**Crystals that contain zinc: density and electronic permittivity**

The following table contains the density and electronic permittivity of 16 crystals that contain zinc. All values are calculated, using PBE+D3(BJ) in VASP.

```json
[
  {"crystal": "ZnSn5O6 (Pm)", "density (g/cm³)": 6.0, "electronic relative permittivity": 7.43},
  {"crystal": "ZnSn3O4 (I4mm)", "density (g/cm³)": 5.9, "electronic relative permittivity": 7.47},
  {"crystal": "ZnSn3O4 (Pmm2)", "density (g/cm³)": 5.8, "electronic relative permittivity": 7.30},
  {"crystal": "ZnSe (P4/nmm)", "density (g/cm³)": 5.6, "electronic relative permittivity": 7.69},
  {"crystal": "ZnBeTeSe (Pmm2)", "density (g/cm³)": 5.2, "electronic relative permittivity": 7.42},
  {"crystal": "ZnSnS2 (Cm)", "density (g/cm³)": 4.9, "electronic relative permittivity": 10.46},
  {"crystal": "RbZnF3 (cubic perovskite)", "density (g/cm³)": 4.8, "electronic relative permittivity": 2.49},
  {"crystal": "ZnCdI2Br2 (Pmm2)", "density (g/cm³)": 4.8, "electronic relative permittivity": 4.27},
  {"crystal": "ZnSnBr6 (R3)", "density (g/cm³)": 4.7, "electronic relative permittivity": 4.46},
  {"crystal": "MgZnO2 (Pmma)", "density (g/cm³)": 4.5, "electronic relative permittivity": 3.75},
  {"crystal": "MgZnBr4 (P2/m)", "density (g/cm³)": 4.4, "electronic relative permittivity": 3.89},
  {"crystal": "ZnCdCl4 (C2/m)", "density (g/cm³)": 3.8, "electronic relative permittivity": 3.53},
  {"crystal": "MgZnH4O4 (P2/m)", "density (g/cm³)": 3.3, "electronic relative permittivity": 2.99},
  {"crystal": "ZnCl2 (Pna2_1)", "density (g/cm³)": 3.1, "electronic relative permittivity": 3.10},
  {"crystal": "MgZnCl4 (P2/m)", "density (g/cm³)": 3.0, "electronic relative permittivity": 3.23},
  {"crystal": "CaZnCl4 (P2/m)", "density (g/cm³)": 2.8, "electronic relative permittivity": 3.17}
]
```

The electronic permittivity ranges from 2.49 for RbZnF3 to 10.46 for ZnSnS2. A higher density generally goes together with a higher electronic permittivity in this table. RbZnF3 and ZnCdCl4 run against this tendency. RbZnF3 has the higher density of the two (4.8 g/cm³ against 3.8 g/cm³), yet its electronic permittivity is lower (2.49 against 3.53). Not all of the crystals considered need be obtainable in practice. Calculations of this kind do not decide the matter, and some exist only on paper.